**Crystals that contain magnesium: band gap and mean nearest-neighbour distance**

Calculations with PBE in SIESTA gave band gap and mean nearest-neighbour distance for 9 crystals that contain magnesium. The results are listed below. The mean atomic mass is not a calculated result. It follows from the formula.

| crystal | band gap (eV) | mean nearest-neighbour distance (Å) | mean atomic mass (u) |
|---|---|---|---|
| MgTe (zinc blende) | 2.40 | 2.832 | 76 |
| Mg6SiO8 (P6_3mc) | 0.44 | 1.858 | 20 |
| Na2MgC2O6 (R-3) | 4.31 | 1.570 | 17 |
| MgHgTe2 (P3m1) | 0.52 | 2.850 | 120 |
| MgZnSe2 (P-4m2) | 1.82 | 2.545 | 62 |
| Mg3Zn2CdTe6 (Pm) | 1.39 | 2.745 | 90 |
| Mg3CdCu2Te6 (Pm) | 0.00 | 2.713 | 90 |
| CsMgCl3 (P6_3/mmc) | 5.14 | 2.769 | 53 |
| Sr2MgReO6 (Fm-3m) | 0.00 | 2.117 | 48 |

The mean nearest-neighbour distance is largest for MgHgTe2 (2.850 Å) and smallest for Na2MgC2O6 (1.570 Å). Sorted by mean atomic mass, the crystals show a mostly rising mean nearest-neighbour distance. A crystal with a higher mean atomic mass usually has a larger mean nearest-neighbour distance. Mg3CdCu2Te6 and CsMgCl3 break the trend. The mean atomic mass is higher for Mg3CdCu2Te6 (90 u) than for CsMgCl3 (53 u). The mean nearest-neighbour distance is smaller for Mg3CdCu2Te6 (2.713 Å) than for CsMgCl3 (2.769 Å). With PBE, calculated band gaps are usually too small compared with measurement.